### Results for crystals of space group P2_1/c, mean nearest-neighbour distance and band gap

The table lists mean nearest-neighbour distance and band gap for 10 crystals of space group P2_1/c, all calculated with r2SCAN in the unnamed code.

```
crystal	mean nearest-neighbour distance (Å)	band gap (eV)
CoAs2	2.33	0.2
NbSbO4	1.92	2.6
RhAs2	2.44	0.4
Ag2Te	2.87	0.0
Al4RuOs	2.57	0.0
ZrHfO4	2.09	4.3
HfSnO4	2.06	3.3
PdPtSe4	2.54	0.0
RuPSe	2.39	0.3
IrAs2	2.44	0.9
```

Looking down the mean nearest-neighbour distance column, the values run from 1.92 Å for NbSbO4 to 2.87 Å for Ag2Te. There is a general tendency for a larger mean nearest-neighbour distance to come with a smaller band gap. An exception is IrAs2 against CoAs2. Its mean nearest-neighbour distance is larger (2.44 Å against 2.33 Å), yet its band gap is larger (0.9 eV against 0.2 eV).